## Volume per atom, shear modulus and longitudinal speed of sound of crystals of space group P2_1/c from calculation

This table gives the volume per atom, shear modulus and longitudinal speed of sound of 15 crystals of space group P2_1/c. Every value was computed with PET-OMat-S using UPET.

```
crystal     volume per atom (Å³)  shear modulus (GPa)  longitudinal speed of sound (km/s)
K2SnI6                      45.1                    2                                 1.5
BaPbS2                      31.9                   15                                 3.0
SrSnS2                      27.5                   18                                 3.7
SrVAs2                      27.4                    9                                 3.3
CoAuTe4                     24.4                   19                                 3.2
GaIr2Ge                     15.5                   62                                 4.3
CoPdGe2                     14.8                   58                                 5.0
MnRhS4                      14.3                  124                                 7.6
Mn2AsP                      13.1                   95                                 6.4
TiCo2NiSi2                  12.2                   62                                 6.5
ZrO2                        12.0                   82                                 7.3
TaIrO4                      11.6                   99                                 6.0
TaFeO4                      11.5                   65                                 6.2
HfVO4                       11.5                  100                                 7.0
TiO2                        10.0                   80                                 7.5
```

K2SnI6 has the largest volume per atom in the table, at 45.1 Å³, and TiO2 the smallest, at 10.0 Å³. Sorting by longitudinal speed of sound shows a tendency: the higher the longitudinal speed of sound, the smaller the volume per atom, with some departures. For MnRhS4 (longitudinal speed of sound 7.6 km/s, volume per atom 14.3 Å³) and TaFeO4 (longitudinal speed of sound 6.2 km/s, volume per atom 11.5 Å³), the tendency fails: the higher longitudinal speed of sound belongs to MnRhS4, yet its volume per atom is larger. Mean volume per atom: 11.3 Å³ for the 5 crystals that contain oxygen, 22.6 Å³ for the others.